### Change in volume per atom and substitution energy of point defects in crystals that contain titanium

VASP was used to calculate change in volume per atom and substitution energy at the PBE level for 10 point defects in crystals that contain titanium, and the table reports the values obtained.

| crystal | crystal structure | defect | change in volume (%) | substitution energy (eV) |
|---|---|---|---|---|
| Sr2HfTiO6 | I4/m | K-doped, cell of 30 atoms | 0.80 | 4.281 |
| TiN | rock salt | In-doped, cell of 32 atoms | 2.48 | 5.902 |
| HfTi2CN2 | I4/mmm | V-doped, cell of 30 atoms | −0.30 | 1.494 |
| HfTiN2 | Cmmm | V-doped, cell of 24 atoms | −0.29 | 1.459 |
| TiSnO4 | I-4m2 | Sb-doped, cell of 30 atoms | 0.05 | 1.491 |
| Ti2AlPt2P | R3m | Co-doped, cell of 24 atoms | −2.22 | 0.665 |
| ZrTi3Si4 | Cmc2_1 | As-doped, cell of 32 atoms | 0.42 | 0.407 |
| Ti2CN | R-3m | Pb-doped, cell of 28 atoms | 4.35 | 9.062 |
| Ti2AlN | P6_3/mmc | Pb-doped, cell of 32 atoms | 1.61 | 1.115 |
| TiSi2 | Fddd | Mo-doped, cell of 36 atoms | −0.50 | 0.166 |

The largest value of change in volume per atom is found for Pb-doped Ti2CN, the smallest for Co-doped Ti2AlPt2P. The two values are 4.35 % and −2.22 %. Crystals with a higher substitution energy mostly have a larger change in volume per atom as well. The tendency does not hold for V-doped HfTi2CN2 compared with As-doped ZrTi3Si4. Although the substitution energy of V-doped HfTi2CN2 is higher (1.494 eV against 0.407 eV), its change in volume per atom, −0.30 %, is smaller than the 0.42 % of As-doped ZrTi3Si4. Sb-doped TiSnO4 and Pb-doped Ti2AlN also run counter to the tendency. Of the two, Sb-doped TiSnO4 has the higher substitution energy (1.491 eV versus 1.115 eV), while its change in volume per atom is smaller (0.05 % versus 1.61 %). The 5 crystals that contain nitrogen have a mean change in volume per atom of 1.57 %. The others have a mean of −0.29 %. The defects are neutral. Their energies refer to atoms exchanged with the pure elements.